I calculated the band gaps of 9 crystals that contain germanium with HSE06 in VASP and list the results in the table below. For the crystal structures, I relied on a prior relaxation performed with r2SCAN. The mean atomic mass in the table is not a result of the calculations but follows directly from each formula.

```
crystal    structure  mean atomic mass (u)  band gap (eV)
Si4GeC5         P3m1                  24.5           2.55
Si3GeC4        P-43m                  25.6           2.45
Ti2SiGeO8       Immm                  27.0           2.80
MgGeP2         P-4m2                  39.7           1.07
Ge4P5N3           R3                  40.6           0.00
CuGeSN        P6_3mc                  45.6           0.00
Si3Ge4Sn          Pm                  61.7           0.52
RuMoGe2         P2_1                  85.6           0.00
NiIrGe2       Pmc2_1                  99.0           0.00
```

The 4 crystals that contain silicon have a mean band gap of 2.08 eV, against 0.21 eV for the rest. In general, the band gap is smaller where the mean atomic mass is higher, although the trend is not strict. An exception: Si3Ge4Sn has a higher mean atomic mass than Ge4P5N3 (61.7 u against 40.6 u), yet its band gap of 0.52 eV is larger than the 0.00 eV of Ge4P5N3.